We calculated the band gap and mean nearest-neighbour distance of 10 crystals of space group R-3m using rev-vdW-DF2 as implemented in VASP. The table below collects the values.

```
crystal   band gap (eV)  mean nearest-neighbour distance (Å)
Bi4Te5Se          0.184                                 3.10
In2Te3            0.000                                 2.97
LuTlSe2           0.952                                 2.94
HfTe2             0.000                                 2.88
In2Se3            0.000                                 2.74
HfSe2             0.246                                 2.67
Sn2SeS3           0.571                                 2.62
GaTe              0.000                                 2.57
HfS2              0.855                                 2.54
TiS2              0.000                                 2.42
```

Across these crystals, the mean nearest-neighbour distance and the band gap appeared to vary independently. Among the 4 crystals that contain tellurium, the band gap averaged 0.046 eV, against 0.437 eV among the rest.